Point defects in crystals that contain titanium: change in volume per atom, distance to the site's neighbours and density of states near the Fermi level

The table lists 10 point defects in crystals that contain titanium with their change in volume per atom, distance to the site's neighbours and density of states near the Fermi level. Every value comes from my PBEsol calculations in CP2K 2026.2.

| crystal | crystal structure | defect | change in volume (%) | mean distance to neighbours (Å) | DOS within 0.4 eV of the Fermi level (states/eV per atom) |
|---|---|---|---|---|---|
| Ti2Cu | I4/mmm | 20% Au | 2.405 | 2.8003 | 0.764 |
| TiNbO4 | Pmma | Zr-doped, cell of 24 atoms | 3.090 | 2.0240 | 0.577 |
| Ti4C3 | C2/m | 25% Pb, +3% biaxial strain in the (10-10) plane | 8.592 | 2.3295 | 0.562 |
| HfTi3N2 | Pmn2_1 | 25% C | 1.487 | 2.1367 | 0.532 |
| ZrTiNO | R3m | 25% Nb | 1.724 | 2.2174 | 0.401 |
| TiGe2 | Fddd | 25% Hf | 2.777 | 2.8543 | 0.377 |
| ZrTiSi2Ge2 | P2 | 16.7% Hf | 0.873 | 2.8396 | 0.354 |
| Ti2Si3Ge | P2/c | 8.33% Nb | 0.289 | 2.8691 | 0.336 |
| TiN | I4/mmm | 25% C, −0.75% biaxial strain in the (001) plane | 0.896 | 2.0865 | 0.333 |
| TiTaAl6 | P4/mmm | Nb-doped, cell of 32 atoms | 0.044 | 2.8275 | 0.313 |

- I see a general trend: a larger change in volume per atom usually comes with a higher density of states near the Fermi level.
- Ti4C3 with 25% Pb and Ti2Cu with 20% Au don't fit the trend. Although Ti4C3 with 25% Pb has the larger change in volume per atom (8.592 % versus 2.405 %), its density of states near the Fermi level is lower: 0.562 states/eV per atom against 0.764 states/eV per atom.
- I get the largest change in volume per atom for Ti4C3 with 25% Pb (8.592 %) and the smallest change in volume per atom for Nb-doped TiTaAl6 (0.044 %).